# Calculated maximum shift of a host atom, defect formation energy and outward shift of the neighbours for point defects in crystals that contain titanium

The table lists 9 point defects in crystals that contain titanium with their maximum shift of a host atom, defect formation energy and outward shift of the neighbours. We calculated these values with SevenNet-0, using SevenNet.

```
crystal	crystal structure	defect	max. shift of a host atom (Å)	defect formation energy (eV)	mean outward shift of neighbours (Å)
Hf4TiC2N3	R3m	Ti-on-Hf antisite (site 3 of 4), cell of 30 atoms	0.041	0.2	-0.02
Ti2Nb2CN3	Cmmm	N vacancy (next to 2 Nb and 4 Ti), cell of 31 atoms	0.082	2.0	0.07
HfTiMo2Si4	Pm	Hf-on-Ti antisite, cell of 32 atoms	0.092	0.4	0.07
ZrTiN2	P4/mmm	Zr vacancy, +1.5% biaxial strain in the (001) plane, cell of 31 atoms	0.096	3.5	0.03
ZrTiCoSi2	I-4m2	Si-on-Ti antisite, cell of 25 atoms	0.119	1.2	-0.07
Ti6AlInC2	P4/mmm	Ti vacancy (site 3 of 3), cell of 29 atoms	0.123	3.0	-0.02
TiNbCo4	F-43m	Co-on-Ti antisite, cell of 24 atoms	0.173	1.3	-0.04
Sr2TiNbO6	P4/mmm	O vacancy (next to 2 Ti), cell of 29 atoms	0.231	5.3	0.09
Zr3TiO8	I-42m	O vacancy (3-fold site), cell of 23 atoms	0.331	5.8	0.07
```

In most cases, the crystals with a larger maximum shift of a host atom also have a higher defect formation energy. An exception appears for the Co-on-Ti antisite in TiNbCo4 and the Zr vacancy in ZrTiN2. Their maximum shifts of a host atom are 0.173 Å and 0.096 Å, so the maximum shift of a host atom of the Co-on-Ti antisite in TiNbCo4 is larger. Their defect formation energies are 1.3 eV and 3.5 eV, so the defect formation energy of the Co-on-Ti antisite in TiNbCo4 is lower.